Crystals of four elements, Fermi velocity and density

For 8 crystals of four elements I ran r2SCAN calculations in the unnamed plane-wave code to get the Fermi velocity and density. The values are in the table. The mean atomic mass is not a result of the calculations. It follows from the formula.

```
crystal           mean Fermi velocity (×10⁵ m/s)  mean atomic mass (u)  density (g/cm³)
ZnGaCuIr (I-4m2)                             7.7                 97.72             12.2
TaAlRhRu (P4mm)                              4.6                102.98             11.8
TiCuRuW (P4mm)                               4.1                 99.08             11.5
ScInPdPt (F-43m)                             7.1                115.32             11.0
HfAlCoRh (P4mm)                              3.7                 91.83             10.6
TaAlCuAg (P4mm)                              6.7                 94.84             10.4
CdHgTeS (P4/mmm)                             8.2                118.16              8.0
TiAlCoRh (P4mm)                              2.9                 59.17              7.5
```

Crystals with a higher mean atomic mass mostly have a higher Fermi velocity as well, though not in every case. One exception is TaAlRhRu: its mean atomic mass is higher than that of ZnGaCuIr (102.98 u against 97.72 u), yet its Fermi velocity is lower (4.6 ×10⁵ m/s against 7.7 ×10⁵ m/s). TiCuRuW and TaAlCuAg also go against the trend. TiCuRuW has the higher mean atomic mass of the two (99.08 u against 94.84 u), but its Fermi velocity is lower than that of TaAlCuAg (4.1 ×10⁵ m/s against 6.7 ×10⁵ m/s). Whether every crystal here can be made is not something these calculations show. Some are only on paper.